### Table of formation energy and mean nearest-neighbour distance for crystals that contain germanium

Here we look at 13 crystals that contain germanium. The table shows their formation energy and mean nearest-neighbour distance. We calculated these values with PET-MAD-S 1.6, using UPET.

```
crystal        structure  formation energy (eV/atom)  mean nearest-neighbour distance (Å)
GeSnTeS           P4/mmm                       −0.07                               2.9430
Au2Ge2Te5          P-3m1                        0.00                               2.8999
Ge3Se2S            P-3m1                       −0.15                               2.7724
MgGeSe2             P3m1                       −0.68                               2.6434
SiGe2Sn       I2_12_12_1                        0.06                               2.4817
PdPtSiGe          Pmc2_1                       −0.52                               2.4663
Si2Ge3Sn            Imm2                        0.04                               2.4356
Ge2Sn3C             P3m1                        0.48                               2.4221
ZrSi2Ge2C           P3m1                        0.19                               2.2018
Hf5GeN8              I-4                       −1.46                               1.9768
CdGeN2              P3m1                        0.20                               1.9231
Si6GeSnC8             Cm                       −0.05                               1.8975
Mg4SiGe2SnN8          P1                       −0.84                               1.8901
```

Which crystal has the highest formation energy? The answer is Ge2Sn3C, with 0.48 eV/atom. The lowest formation energy is found for Hf5GeN8, with −1.46 eV/atom. Next, compare the mean nearest-neighbour distance with the formation energy. In this table, the two show no clear relation. The table contains 3 crystals that contain nitrogen. For these, the mean formation energy comes to −0.70 eV/atom. For all others it comes to −0.07 eV/atom.